## Table of change in volume per atom and density of states near the Fermi level: point defects in crystals that contain titanium

Listed below are 10 point defects in crystals that contain titanium together with their change in volume per atom and density of states near the Fermi level. The values come from LDA calculations performed in VASP.

| crystal | crystal structure | defect | change in volume (%) | DOS within 0.4 eV of the Fermi level (states/eV per atom) |
|---|---|---|---|---|
| MgTiB4 | P6/mmm | 2.78% C | -0.495 | 0.17 |
| ZrTiN2 | R-3m | 25% Pb | 5.318 | 0.40 |
| TiVO4 | Pmn2_1 | 12.5% Cl | 8.965 | 0.41 |
| TiNiCu | I4mm | Pd-doped, cell of 27 atoms | 1.455 | 0.51 |
| TiNbSi4 | F222 | 25% Zr | 2.057 | 0.27 |
| Ti4CN3 | Pmmm | 8.33% Cl | 3.763 | 0.39 |
| TiSi2 | Cmcm | W-doped, cell of 30 atoms | -0.213 | 0.33 |
| TiSi | Pnma | 6.25% Mg | 1.094 | 0.43 |
| YTi2Ga4 | I4/mmm | 25% Si | -2.047 | 0.67 |
| LaTi3Si4 | Pm | 25% Sb | 6.898 | 0.62 |

In this set of crystals, the change in volume per atom shows no clear dependence on the density of states near the Fermi level. The largest change in volume per atom in the table belongs to TiVO4 with 12.5% Cl (8.965 %), and the smallest to YTi2Ga4 with 25% Si (-2.047 %).